For 17 crystals of three elements the calculated elastic constant C44, Debye temperature and elastic constant C12 are given below. The calculations used PBEsol and were run in the unnamed code.

```
crystal           structure  C44 (GPa)  elastic Debye temperature (K)  C12 (GPa)
WMoN2                 P-6m2      119.0                         570.45        202
Y2CuO4               I4/mmm       29.6                         479.06        181
Zr3CN2                P-3m1      190.1                         697.66        138
TiIn3C3            P6_3/mmc       28.3                         316.83        135
VSiC2                   R3m       54.5                         735.93        133
Ti4C3N                Pm-3m      193.7                         977.64        124
NbSiC2                  R3m       37.5                         578.81        117
MgZn2O3                P3m1       40.3                         439.26        116
TaSi3C4                P3m1       67.9                         667.48        115
ScIn3C3            P6_3/mmc       72.0                         444.78        113
BaTiO3     cubic perovskite      125.8                         617.02        111
TaAgO3     cubic perovskite       57.9                         458.63        106
Ga2In5N7                R3m       49.8                         406.47        100
Al4PN3                 P3m1       63.3                         711.37         94
BaTiSe3    cubic perovskite       27.7                         259.16         47
GaIn6As7                 R3       24.5                         246.31         39
Ga2In5Sb7               R3m       19.4                         201.36         31
```

On the whole, the elastic constant C44 rises with the Debye temperature: where the Debye temperature is higher, the elastic constant C44 is mostly higher too. VSiC2 and WMoN2 go against this tendency. VSiC2 has the higher Debye temperature (735.93 K against 570.45 K), yet its elastic constant C44 is lower (54.5 GPa against 119.0 GPa).

NbSiC2 likewise does not follow the pattern when set beside ScIn3C3. With 578.81 K against 444.78 K, its Debye temperature is higher, while its elastic constant C44 is lower: 37.5 GPa for NbSiC2 and 72.0 GPa for ScIn3C3. Ti4C3N has the highest Debye temperature here, at 977.64 K, and Ga2In5Sb7 the lowest, at 201.36 K. A pair close in Debye temperature but not in elastic constant C44 is Zr3CN2 and Al4PN3: Debye temperature 697.66 K and 711.37 K, elastic constant C44 190.1 GPa and 63.3 GPa.